Listed in the table are the maximum gap near the Fermi level, maximum shift of a host atom and outward shift of the neighbours of 14 point defects in crystals that contain selenium, computed with PBEsol using the VASP code.

| crystal | crystal structure | defect | max. gap near the Fermi level (eV) | max. shift of a host atom (Å) | mean outward shift of neighbours (Å) |
|---|---|---|---|---|---|
| Zn3Te2Se | P3m1 | Te vacancy (site 3 of 4), cell of 35 atoms | 0.56 | 0.83 | -0.5 |
| ZnCdSe2 | R3m | Se vacancy (next to 3 Cd and 1 Zn), +2% biaxial strain in the (0001) plane, cell of 27 atoms | 1.28 | 0.66 | -0.4 |
| Cd4TeSeS2 | R3m | Te vacancy, cell of 31 atoms | 0.46 | 0.66 | -0.3 |
| Cd2TeSe | R3m | Se vacancy, cell of 27 atoms | 0.91 | 1.20 | -0.2 |
| CdSe | wurtzite | Cd vacancy, cell of 35 atoms | 0.66 | 0.25 | -0.2 |
| Mg4TeSe3 | P-43m | Mg vacancy, cell of 31 atoms | 1.70 | 0.65 | -0.2 |
| Ge2Sb4Te5Se3 | – | Sb vacancy (site 2 of 4), sheet, cell of 27 atoms | 0.49 | 0.49 | -0.1 |
| BiSb3Te4Se2 | – | Se vacancy (next to 2 Bi and 4 Sb), sheet, cell of 19 atoms | 0.31 | 0.22 | -0.1 |
| Zn2TeSe | P-4m2 | Se-on-Te antisite, cell of 32 atoms | 0.89 | 0.13 | -0.1 |
| Bi3SbSe6 | – | Se vacancy (site 1 of 6), sheet, cell of 19 atoms | 0.41 | 0.18 | -0.1 |
| Pb2TeSe | P4mm | Pb vacancy (next to 4 Se and 2 Te), cell of 31 atoms | 0.54 | 0.19 | 0.0 |
| K2Se | I4/mmm | Se-on-K antisite, +1.5% biaxial strain in the (001) plane, cell of 24 atoms | 1.31 | 0.44 | 0.1 |
| LiSbSe2 | R-3m | Sb vacancy, cell of 27 atoms | 1.03 | 0.15 | 0.1 |
| LaLuSc2Se6 | P3m1 | La-on-Sc antisite (site 2 of 2), cell of 30 atoms | 0.81 | 0.22 | 0.2 |

In this table the maximum shift of a host atom and the maximum gap near the Fermi level show no clear relation to each other. The maximum gap near the Fermi level ranges from 0.31 eV for the Se vacancy in BiSb3Te4Se2 up to 1.70 eV for the Mg vacancy in Mg4TeSe3. A similar maximum shift of a host atom does not guarantee a similar maximum gap near the Fermi level. The Te vacancy in Cd4TeSeS2 has 0.66 Å and the Mg vacancy in Mg4TeSe3 has 0.65 Å, yet their maximum gap near the Fermi level values are 0.46 eV and 1.70 eV.